Product of resistivity and mean free path and density of states near the Fermi level for crystals that contain gold

The product of resistivity and mean free path and density of states near the Fermi level of 14 crystals that contain gold in this table come from PBE calculations in GPAW. Mean atomic masses come from the formulas, not from the calculations.

```
crystal     structure  resistivity × mean free path (×10⁻¹⁶ Ω m²)  mean atomic mass (u)  DOS within 0.2 eV of the Fermi level (states/eV per atom)
Zn2CuAu       Heusler                                        8.20                 97.82                                                      0.245
Li2AuGe         F-43m                                       11.33                 70.87                                                      0.264
Ag3Au      Cu3Au type                                        9.74                130.15                                                      0.274
MgAu        CsCl type                                        8.92                110.64                                                      0.280
Li2GaAu         F-43m                                        9.26                 70.14                                                      0.304
Al2Au    antifluorite                                       10.27                 83.64                                                      0.306
CdAu3      Cu3Au type                                        9.16                175.83                                                      0.318
MgAuSn   half-Heusler                                       12.60                113.33                                                      0.350
YAu2           I4/mmm                                       16.15                160.95                                                      0.375
LuAu        CsCl type                                       11.71                185.97                                                      0.488
YAu         CsCl type                                       12.50                142.94                                                      0.594
AuPt           P4/mmm                                        8.05                196.03                                                      0.798
AuPd3      Cu3Au type                                        7.04                129.06                                                      1.273
AuW         CsCl type                                        6.28                190.41                                                      1.288
```

Of all crystals here, YAu2 has the largest product of resistivity and mean free path and AuW the smallest. Here the density of states near the Fermi level says little about the product of resistivity and mean free path.